## Calculated minimum optical phonon frequency, bulk modulus, Young's modulus and lattice parameter a for crystals of space group Pmmm that contain copper

This table covers 7 crystals of space group Pmmm that contain copper. For each crystal it gives minimum optical phonon frequency, bulk modulus, Young's modulus and lattice parameter a. The values come from SevenNet-l3i5 calculations run in SevenNet 0.13.0.

| crystal | min. optical phonon at Γ (cm⁻¹) | bulk modulus (GPa) | Young's modulus (GPa) | a (Å) |
|---|---|---|---|---|
| CoCu3 | 105.17 | 191.14 | 156.3 | 2.488 |
| Al4CoNi2Cu | 85.08 | 158.08 | 122.1 | 2.848 |
| Fe2CoCu | 77.82 | 236.93 | 158.9 | 2.558 |
| InCuAgPt | 72.01 | 126.04 | 76.0 | 3.966 |
| GaCuAgPt | 66.58 | 143.91 | 84.9 | 3.642 |
| Al8CuPtRu6 | 51.76 | 176.54 | 149.8 | 3.024 |
| CoCuRu2 | 30.29 | 236.49 | 182.3 | 2.596 |

For InCuAgPt, the lattice parameter a is 3.966 Å. No other crystal in the table reaches this value. At the other end, CoCu3 has the smallest lattice parameter a, 2.488 Å. As a rule, the lattice parameter a is smaller in crystals whose bulk modulus is higher. The tendency does not hold for every pair. For Fe2CoCu, the bulk modulus is higher than for CoCu3 (236.93 GPa and 191.14 GPa), but the lattice parameter a is larger (2.558 Å and 2.488 Å). Consider the 3 crystals that contain platinum. Their lattice parameter a averages 3.544 Å. The remaining crystals average 2.623 Å.